# A table of volume per atom, formation energy and maximum atomic spin moment for crystals of space group Im-3

I calculated the volume per atom, formation energy and maximum atomic spin moment of 8 crystals of space group Im-3 with PBE+U. The program used was VASP 6.6.1. The results are collected in the table.

| crystal | volume per atom (Å³) | formation energy (eV/atom) | max. spin moment of an atom (μB) |
|---|---|---|---|
| SrCr3Fe4O12 | 10.7 | -1.912 | 4.2 |
| LiMn3Cr4O12 | 10.2 | -2.099 | 3.9 |
| LiMn3Fe4O12 | 10.4 | -1.714 | 4.2 |
| Mn3Cr4PbO12 | 10.6 | -2.096 | 4.0 |
| YMn3Cr4O12 | 10.5 | -2.432 | 4.0 |
| Mn3Co4AgO12 | 9.9 | -1.355 | 3.9 |
| CaMn3Ge4O12 | 10.4 | -2.159 | 4.6 |
| GdRu4P12 | 15.5 | -0.658 | 6.9 |

GdRu4P12 has a volume per atom of 15.5 Å³. This is the largest volume per atom in the table. Mn3Co4AgO12 has the smallest volume per atom, at 9.9 Å³. The columns for volume per atom and maximum atomic spin moment show a trend. The maximum atomic spin moment mostly increases as the volume per atom increases. Comparing Mn3Cr4PbO12 and CaMn3Ge4O12 shows an exception. The volume per atom is larger for Mn3Cr4PbO12 (10.6 Å³) than for CaMn3Ge4O12 (10.4 Å³). The maximum atomic spin moment, however, is smaller for Mn3Cr4PbO12 (4.0 μB) than for CaMn3Ge4O12 (4.6 μB).